Calculated volume per atom, density and density of states near the Fermi level for crystals of space group R-3m that contain gold

We look at 13 crystals of space group R-3m that contain gold. Their volume per atom, density and density of states near the Fermi level were calculated with PBE. The code was Quantum ESPRESSO 7.5. The mean atomic mass is not a calculated result. It follows from the formula.

| crystal | volume per atom (Å³) | density (g/cm³) | DOS within 0.2 eV of the Fermi level (states/eV per atom) | mean atomic mass (u) |
|---|---|---|---|---|
| CoAuSi4 | 15.345 | 6.641 | 0.4 | 61 |
| Al4AuPd | 18.046 | 6.308 | 0.3 | 69 |
| Mg2ZnAu3 | 18.579 | 10.500 | 0.4 | 117 |
| Au4C3 | 14.934 | 13.087 | 0.5 | 118 |
| In4AuIr | 23.327 | 10.066 | 0.4 | 141 |
| AgAu | 17.849 | 14.180 | 0.3 | 152 |
| BaAu4As2 | 22.665 | 11.252 | 0.2 | 154 |
| LiAu4 | 17.129 | 15.410 | 0.3 | 159 |
| BaAu4Sb2 | 25.314 | 10.952 | 0.3 | 167 |
| ZnAu4 | 17.364 | 16.320 | 0.3 | 171 |
| Ag2Au5 | 17.881 | 15.928 | 0.3 | 172 |
| AgAu4 | 17.867 | 16.649 | 0.3 | 179 |
| CdAu4 | 18.427 | 16.226 | 0.3 | 180 |

The highest density in the table belongs to AgAu4. The lowest belongs to Al4AuPd. There is a tendency here. A higher density mostly means a higher mean atomic mass. Compare AgAu with BaAu4Sb2. AgAu has the higher density: 14.180 g/cm³ against 10.952 g/cm³. Its mean atomic mass is lower, though: 152 u against 167 u. BaAu4Sb2 has the heavier atoms, yet it is the less dense of the two. Its atoms simply need more room, with 25.314 Å³ each against 17.849 Å³ in AgAu. Since density is mean atomic mass over volume per atom, nothing else is needed to explain it. Split the table in two. The 3 crystals that contain silver have a mean density of 15.586 g/cm³. The rest have a mean of 11.676 g/cm³.